# Films that contain nickel: electron affinity, mean nearest-neighbour distance and ionisation energy

Each row gives the electron affinity, mean nearest-neighbour distance and ionisation energy of one of 6 films that contain nickel, as calculated with r2SCAN in the unnamed code.

| crystal | crystal structure | film | electron affinity (eV) | mean nearest-neighbour distance (Å) | ionisation energy (eV) |
|---|---|---|---|---|---|
| YNiBi(110) | half-Heusler | 13.5 Å | 3.466 | 2.7091 | 3.540 |
| SrNiO3(10-10) | P6_3mc | 4.6 Å | 2.653 | 1.9921 | 4.168 |
| TiNiGe(110) | half-Heusler | 11.9 Å | 3.991 | 2.3845 | 4.276 |
| NiAsO4(110) | I4_1md | 13.2 Å | 7.373 | 1.8025 | 7.527 |
| NbNiO4(010) | P2/c | 10.9 Å | 7.911 | 1.8798 | 7.961 |
| BaNiF6(11-20) | R-3m | 3.7 Å | 6.607 | 1.8989 | 8.697 |

Of all entries, YNiBi(110) has the largest mean nearest-neighbour distance, at 2.7091 Å, and NiAsO4(110) the smallest, at 1.8025 Å. On the whole, as mean nearest-neighbour distance rises, electron affinity falls, with some departures. An exception: YNiBi(110), with mean nearest-neighbour distance 2.7091 Å, has an electron affinity of 3.466 eV, while SrNiO3(10-10), with mean nearest-neighbour distance 1.9921 Å, has 2.653 eV. So YNiBi(110) has the larger mean nearest-neighbour distance, but its electron affinity is larger.